Table of mean nearest-neighbour distance, minimum direct gap and effective electron mass for crystals of space group Fm-3m

The mean nearest-neighbour distance, minimum direct gap and effective electron mass of 7 crystals of space group Fm-3m follow. They were calculated with VASP 6.6.1, using r2SCAN. Mean atomic mass comes from the chemical formula alone, not from the calculations.

\begin{tabular}{lrrrr}
\hline
crystal & mean nearest-neighbour distance (Å) & mean atomic mass (u) & minimum direct gap (eV) & electron mass (mₑ) \\
\hline
Cs2PbF6 & 2.3447 & 65.22 & 4.51 & 1.2 \\
Na3YF6 & 2.3207 & 27.19 & 6.14 & 0.6 \\
Na3AlF6 & 2.0243 & 20.99 & 7.11 & 0.6 \\
Tl2SiF6 & 1.9922 & 61.20 & 5.37 & 0.5 \\
Li3YBr6 & 2.8891 & 58.91 & 3.69 & 0.5 \\
Na2YAgBr6 & 2.9978 & 72.22 & 3.64 & 0.4 \\
CsTlBr3 & 3.0753 & 115.40 & 1.20 & 0.2 \\
\hline
\end{tabular}

In most cases a larger mean nearest-neighbour distance goes with a smaller minimum direct gap. This is a tendency, not a law. An exception: Na3YF6 has a larger mean nearest-neighbour distance than Tl2SiF6 (2.3207 Å against 1.9922 Å). Its minimum direct gap is larger all the same (6.14 eV against 5.37 eV). Na3AlF6 has the largest minimum direct gap in the table, 7.11 eV. CsTlBr3 has the smallest minimum direct gap, 1.20 eV.